The maximum gap near the Fermi level, maximum shift of a host atom and outward shift of the neighbours below were calculated for 10 point defects in crystals that contain cadmium with PBEsol, using VASP 6.6.1.

| crystal | crystal structure | defect | max. gap near the Fermi level (eV) | max. shift of a host atom (Å) | mean outward shift of neighbours (Å) |
|---|---|---|---|---|---|
| Zn3Cd3Se2S4 | P3m1 | Se vacancy (next to 1 Cd and 3 Zn), cell of 35 atoms | 1.08 | 0.823 | -0.138 |
| Cd3TeSe2 | P3m1 | Te vacancy (site 2 of 2), cell of 35 atoms | 0.39 | 0.705 | -0.406 |
| CdTe | I-4m2 | Cd vacancy, +0.75% biaxial strain in the (001) plane, cell of 31 atoms | 0.71 | 0.287 | -0.287 |
| MgTi2CdO6 | R3 | Cd-on-Ti antisite (site 1 of 2), cell of 40 atoms | 2.69 | 0.242 | 0.188 |
| Sr5CdO6 | Pmmm | Sr vacancy (site 1 of 3), cell of 23 atoms | 2.26 | 0.234 | 0.154 |
| Zn3Cd3SeS5 | P3m1 | Cd vacancy (site 1 of 3), cell of 35 atoms | 1.08 | 0.228 | -0.194 |
| MgGa3InCdO8 | R3m | In-on-Ga antisite, cell of 28 atoms | 1.86 | 0.147 | 0.121 |
| Cd4SeS3 | P3m1 | Se-on-S antisite (site 2 of 3), cell of 32 atoms | 0.74 | 0.104 | 0.079 |
| Cd2SeS | P-4m2 | Se-on-S antisite, +1.5% biaxial strain in the (001) plane, cell of 32 atoms | 0.62 | 0.088 | 0.088 |
| CaCdO2 | P4/mmm | Cd-on-Ca antisite, cell of 32 atoms | 0.30 | 0.023 | 0.005 |

Maximum gap near the Fermi level and outward shift of the neighbours mostly rise together: a larger maximum gap near the Fermi level usually means a larger outward shift of the neighbours. The Cd vacancy in Zn3Cd3SeS5 and the Se-on-S antisite in Cd2SeS are an exception. With 1.08 eV against 0.62 eV, the Cd vacancy in Zn3Cd3SeS5 has the larger maximum gap near the Fermi level, yet its outward shift of the neighbours of -0.194 Å is smaller than the 0.088 Å of the Se-on-S antisite in Cd2SeS. Averaged over the 4 crystals that contain oxygen, the maximum gap near the Fermi level is 1.78 eV. For the others it is 0.77 eV.